### Results for crystals that contain molybdenum: mean nearest-neighbour distance, density and band gap

The values in this table come from PBE+rVV10L calculations in VASP 6.6.1 and cover the mean nearest-neighbour distance, density and band gap of 8 crystals that contain molybdenum. Unlike the other columns, the mean atomic mass requires no calculation beyond the formula.

```
crystal    structure  mean atomic mass (u)  mean nearest-neighbour distance (Å)  density (g/cm³)  band gap (eV)
W2MoSi6         Fmmm                    70                                 2.60            8.586          0.000
TaReMoP3         P-6                    93                                 2.46           10.434          0.000
Mo2SeS3         P3m1                    61                                 2.43            5.405          0.861
NbWMo2Ge8       Pmmm                    87                                 2.71            9.285          0.000
WMoTe2Se2       P3m1                   115                                 2.61            8.345          0.734
MoTeS            R3m                    85                                 2.53            6.606          0.486
WMoTe2S2        P3m1                   100                                 2.53            7.768          0.524
MoN         P6_3/mmc                    55                                 2.16            9.095          0.000
```

The 3 crystals that contain sulfur have a mean band gap of 0.624 eV, the others a mean of 0.147 eV. Crystals with a higher density mostly have a smaller band gap. WMoTe2Se2 departs from this tendency: its density is higher than that of MoTeS (8.345 g/cm³ against 6.606 g/cm³), yet its band gap is larger (0.734 eV against 0.486 eV).